**Outward shift of the neighbours, density of states near the Fermi level and defect formation energy of point defects in crystals that contain carbon**

The outward shift of the neighbours, density of states near the Fermi level and defect formation energy shown for these 10 point defects in crystals that contain carbon come from PBEsol calculations run in Quantum ESPRESSO.

```
crystal,crystal structure,defect,mean outward shift of neighbours (Å),DOS within 0.4 eV of the Fermi level (states/eV per atom),defect formation energy (eV)
Ti2Nb2CN3,Cmmm,"Ti vacancy, cell of 31 atoms",0.05,0.34,3.65
NbAlWC,P6_3mc,"Al-on-W antisite, cell of 32 atoms",-0.02,0.42,0.81
ZrHfAl4C5,R3m,"Hf-on-Al antisite (site 2 of 4), cell of 33 atoms",0.09,0.13,-0.46
Zr2Ti2CN3,R3m,"N vacancy (next to 3 Ti and 3 Zr), cell of 31 atoms",0.07,0.34,3.03
Ti2InC,P6_3/mmc,"Ti-on-In antisite, cell of 32 atoms",-0.01,0.54,1.38
Nb2CS,P6_3/mmc,"Nb vacancy, cell of 31 atoms",-0.04,0.38,1.98
NbVCN,P3m1,"Nb vacancy, −1.5% biaxial strain in the (0001) plane, cell of 35 atoms",0.04,0.44,3.36
ZrHf2CN2,P3m1,"Hf vacancy (next to 3 C and 3 N), cell of 23 atoms",0.10,0.17,5.28
Zr2HfCN2,P-3m1,"C vacancy, cell of 23 atoms",0.06,0.29,1.66
Ti5CN4,C2/m,"N vacancy (site 1 of 2), cell of 29 atoms",0.09,0.37,2.83
```

The Hf vacancy in ZrHf2CN2 has the largest outward shift of the neighbours in the table (0.10 Å). The smallest belongs to the Nb vacancy in Nb2CS (-0.04 Å). A larger outward shift of the neighbours mostly goes with a lower density of states near the Fermi level. The N vacancy in Ti5CN4 has a larger outward shift of the neighbours than the C vacancy in Zr2HfCN2 (0.09 Å against 0.06 Å). Its density of states near the Fermi level, at 0.37 states/eV per atom, is nevertheless higher than the 0.29 states/eV per atom of the C vacancy in Zr2HfCN2. The tendency also fails for the Ti-on-In antisite in Ti2InC compared with the Nb vacancy in Nb2CS. Although the Ti-on-In antisite in Ti2InC has a larger outward shift of the neighbours, -0.01 Å against -0.04 Å, its density of states near the Fermi level is higher: 0.54 states/eV per atom against 0.38 states/eV per atom. Averaged over the 6 crystals that contain nitrogen, the outward shift of the neighbours is 0.07 Å, against 0.00 Å for the rest.